# Table of maximum atomic spin moment and volume per atom, crystals that contain cobalt

The table below lists maximum atomic spin moment and volume per atom for 10 crystals that contain cobalt, calculated with PBE in VASP 6.6.1. Note on the mass column: it is determined by the formula and involves no calculation.

```
crystal,max. spin moment of an atom (μB),mean atomic mass (u),volume per atom (Å³)
MnTl2CoBr6 (P-3m1),4.3,100.21,30.5
MnFeCo2 (P2/m),2.6,57.16,11.5
CoCu2SnTe4 (C2),1.8,101.89,28.4
Co2Ni4Pt (R-3m),1.8,78.25,11.8
YCo9Si4 (I4/mcm),0.9,52.26,12.1
CoNiB (Ima2),0.5,42.81,8.7
SrCo6B4 (P6/mmm),0.2,44.04,11.7
Co7Sb2P5 (Cmc2_1),0.0,57.92,13.3
Ti6Co16SiAs6 (Fm-3m),0.0,58.89,12.3
CaZnIn3Co (Cmcm),0.0,84.81,21.7
```

Of all entries, MnTl2CoBr6 has the largest volume per atom, at 30.5 Å³. CoNiB has the smallest, at 8.7 Å³. Crystals with a higher mean atomic mass tend to have a larger volume per atom as well, though not without exceptions. The tendency breaks for Co2Ni4Pt and Co7Sb2P5. Although the mean atomic mass of Co2Ni4Pt (78.25 u) is higher than that of Co7Sb2P5 (57.92 u), the volume per atom of Co2Ni4Pt (11.8 Å³) is smaller than that of Co7Sb2P5 (13.3 Å³).

The densities here are from PBE, which usually gives slightly too large volumes and therefore slightly too low densities.